**Crystals with the zinc-blende structure: computed longitudinal speed of sound, Poisson's ratio and lattice parameter a**

The following table holds the longitudinal speed of sound, Poisson's ratio and lattice parameter a of 14 crystals with the zinc-blende structure. All values come from calculations with MACE-MPA-0 in MACE.

```json
[
  {"crystal": "BSb", "longitudinal speed of sound (km/s)": 6.099, "Poisson's ratio": 0.311, "a (Å)": 5.3013},
  {"crystal": "GaP", "longitudinal speed of sound (km/s)": 5.811, "Poisson's ratio": 0.281, "a (Å)": 5.5075},
  {"crystal": "MgS", "longitudinal speed of sound (km/s)": 6.402, "Poisson's ratio": 0.345, "a (Å)": 5.7068},
  {"crystal": "InP", "longitudinal speed of sound (km/s)": 4.856, "Poisson's ratio": 0.318, "a (Å)": 5.9792},
  {"crystal": "CuCl", "longitudinal speed of sound (km/s)": 3.455, "Poisson's ratio": 0.382, "a (Å)": 5.4317},
  {"crystal": "BN", "longitudinal speed of sound (km/s)": 14.881, "Poisson's ratio": 0.161, "a (Å)": 3.6352},
  {"crystal": "CdSe", "longitudinal speed of sound (km/s)": 3.250, "Poisson's ratio": 0.354, "a (Å)": 6.2349},
  {"crystal": "BP", "longitudinal speed of sound (km/s)": 9.607, "Poisson's ratio": 0.238, "a (Å)": 4.5285},
  {"crystal": "HfN", "longitudinal speed of sound (km/s)": 4.909, "Poisson's ratio": 0.323, "a (Å)": 4.8527},
  {"crystal": "SiSn", "longitudinal speed of sound (km/s)": 4.840, "Poisson's ratio": 0.333, "a (Å)": 6.0214},
  {"crystal": "CuBr", "longitudinal speed of sound (km/s)": 3.294, "Poisson's ratio": 0.360, "a (Å)": 5.7466},
  {"crystal": "AlN", "longitudinal speed of sound (km/s)": 10.661, "Poisson's ratio": 0.263, "a (Å)": 4.4085},
  {"crystal": "CuI", "longitudinal speed of sound (km/s)": 3.175, "Poisson's ratio": 0.339, "a (Å)": 6.0846},
  {"crystal": "InSb", "longitudinal speed of sound (km/s)": 3.396, "Poisson's ratio": 0.316, "a (Å)": 6.6114}
]
```

In most cases a larger lattice parameter a comes with a lower longitudinal speed of sound. MgS departs from this tendency. Its lattice parameter a is larger than that of HfN (5.7068 Å against 4.8527 Å), but its longitudinal speed of sound is higher (6.402 km/s against 4.909 km/s). Among the crystals, InSb reaches the largest lattice parameter a with 6.6114 Å, while BN shows the smallest lattice parameter a with 3.6352 Å.